Calculated distance to the site's neighbours and change in volume per atom for germanium-doped crystals that contain arsenic

The table lists the distance to the site's neighbours and change in volume per atom of 18 germanium-doped crystals that contain arsenic, calculated with PBEsol in GPAW 26.7.0.

```
crystal       crystal structure                                                             defect  mean distance to neighbours (Å)  change in volume (%)
AlInSbAs                   P3m1                                         Ge-doped, cell of 36 atoms                             2.64                  0.41
Al2BAs3                    P3m1                                         Ge-doped, cell of 36 atoms                             2.62                  2.67
Ga5BAs6                    P3m1                                         Ge-doped, cell of 48 atoms                             2.44                  1.86
AlAs                      I-4m2  Ge-doped, −1% biaxial strain in the (001) plane, cell of 54 atoms                             2.45                  0.38
GaAlAs2                      Cm                                         Ge-doped, cell of 24 atoms                             2.46                  0.35
Ga4SbAs3                   P3m1                                         Ge-doped, cell of 32 atoms                             2.57                  0.55
BAs                 zinc blende                                         Ge-doped, cell of 32 atoms                             2.08                 -0.01
AlGa3In2As6                  Pm                                         Ge-doped, cell of 24 atoms                             2.50                  1.19
InAs                zinc blende                                         Ge-doped, cell of 32 atoms                             2.59                  0.03
Nb6As5P                      C2                                         Ge-doped, cell of 36 atoms                             2.62                  0.02
AlInAsP                     R3m                                         Ge-doped, cell of 32 atoms                             2.53                  0.71
VZn2BAs4                    I-4                                         Ge-doped, cell of 32 atoms                             2.44                  3.05
Al3Ga2Sb2As3                R3m                                         Ge-doped, cell of 30 atoms                             2.55                  0.58
GaAs                   wurtzite                                         Ge-doped, cell of 36 atoms                             2.50                  0.97
Al3Ga2InAs6                  Cm                                         Ge-doped, cell of 24 atoms                             2.53                  1.03
AlGa2As3                   Imm2  Ge-doped, −1% biaxial strain in the (001) plane, cell of 30 atoms                             2.43                  0.29
Al2Ga2SbAs3               P-4m2                                         Ge-doped, cell of 32 atoms                             2.48                 -1.29
B2SbAs                      R3m                                         Ge-doped, cell of 32 atoms                             2.43                  3.34
```

The extremes of the change in volume per atom were 3.34 % for Ge-doped B2SbAs and -1.29 % for Ge-doped Al2Ga2SbAs3. The distance to the site's neighbours and the change in volume per atom did not follow each other in any evident way. For Ge-doped AlAs and Ge-doped B2SbAs, the distance to the site's neighbours was almost equal (2.45 Å against 2.43 Å), whereas the change in volume per atom differed clearly (0.38 % against 3.34 %). The 5 crystals that contain boron had a mean change in volume per atom of 2.18 %, compared with 0.40 % for the others.